For 10 crystals that contain chlorine the calculated densities of states near the Fermi level are given below. The calculations used PW91 and were run in VASP 6.6.1. These calculations start from structures relaxed earlier with PBE. The mean atomic mass column comes from the formulas, not from the calculations.

```
crystal              mean atomic mass (u)  DOS within 0.2 eV of the Fermi level (states/eV per atom)
BaHfGeCl (R3m)                      106.0                                                       0.62
Hg2PCl (R3m)                        116.9                                                       0.15
Ba2CuI2Cl4 (I4/mmm)                  81.5                                                       0.33
FeCl2 (rutile)                       42.2                                                       1.21
BaHfSiCl (R3m)                       94.8                                                       0.54
Hg2BiCl (R3m)                       161.4                                                       0.20
Sc2MnS4Cl2 (I4/mmm)                  38.2                                                       0.55
BaHfCCl (R3m)                        90.8                                                       0.36
ZrBrCl (P4/nmm)                      68.9                                                       1.59
Hg2AsCl (R3m)                       127.9                                                       0.17
```

ZrBrCl has the highest density of states near the Fermi level here, at 1.59 states/eV per atom, and Hg2PCl the lowest, at 0.15 states/eV per atom. Crystals with a higher mean atomic mass tend to have a lower density of states near the Fermi level, though not in every case. For BaHfGeCl and Ba2CuI2Cl4 the order is different: BaHfGeCl has the higher mean atomic mass (106.0 u versus 81.5 u), while its density of states near the Fermi level (0.62 states/eV per atom) is higher than that of Ba2CuI2Cl4 (0.33 states/eV per atom). Hg2BiCl likewise does not follow the pattern when set beside Hg2PCl. With 161.4 u against 116.9 u, its mean atomic mass is higher, while its density of states near the Fermi level is higher: 0.20 states/eV per atom for Hg2BiCl and 0.15 states/eV per atom for Hg2PCl. The series BaHfCCl 0.36 states/eV per atom, BaHfSiCl 0.54 states/eV per atom, BaHfGeCl 0.62 states/eV per atom shows the density of states near the Fermi level increasing with each step down the group.